Calculated longitudinal speed of sound, minimum optical phonon frequency, maximum zone-centre phonon frequency without LO shift and Debye temperature of crystals that contain silicon

The table below lists the longitudinal speed of sound, minimum optical phonon frequency, maximum zone-centre phonon frequency without LO shift and Debye temperature of 13 crystals that contain silicon, calculated with AM05 in SIESTA 5.4.2.

| crystal | structure | longitudinal speed of sound (km/s) | min. optical phonon at Γ (cm⁻¹) | max. phonon at Γ, no LO shift (cm⁻¹) | elastic Debye temperature (K) |
|---|---|---|---|---|---|
| SiCO4 | F-43m | 10.913 | -220 | 1288 | 748.37 |
| TiSiO4 | F-43m | 8.921 | -46 | 1062 | 453.89 |
| Mg2SiSnO6 | Cm | 5.814 | 66 | 931 | 463.34 |
| TiSiO4 | Cmmm | 10.272 | 77 | 853 | 925.64 |
| Mg2TiSiO6 | Cm | 7.627 | 116 | 975 | 639.24 |
| MoSiAs | P4/nmm | 6.402 | 130 | 465 | 474.81 |
| RuSi | P2_13 | 6.902 | 167 | 452 | 534.36 |
| SiO2 | rutile | 11.532 | 211 | 927 | 1153.98 |
| CoSi | P2_13 | 7.945 | 215 | 455 | 675.31 |
| TaNiSi | half-Heusler | 5.594 | 242 | 319 | 387.52 |
| TiSiO4 | I-4m2 | 9.311 | 242 | 803 | 753.20 |
| NbNiSi | half-Heusler | 6.648 | 263 | 315 | 466.32 |
| Mg2Si | antifluorite | 7.788 | 277 | 285 | 571.74 |

The highest longitudinal speed of sound in the table belongs to SiO2 (11.532 km/s), the lowest to TaNiSi (5.594 km/s). As a rule, the crystals whose longitudinal speed of sound is higher are also those whose Debye temperature is higher. The tendency is not without exceptions. Not every pair follows the trend, however. TiSiO4 (F-43m) has a higher longitudinal speed of sound than RuSi, with 8.921 km/s compared with 6.902 km/s, but its Debye temperature of 453.89 K is lower than the 534.36 K of RuSi. The mean longitudinal speed of sound is 9.199 km/s for the 7 crystals that contain oxygen and 6.880 km/s for all other crystals in the table. The phonon frequencies are tabulated with imaginary values written as negative numbers, so any negative entry signals that the structure is not stable in this form.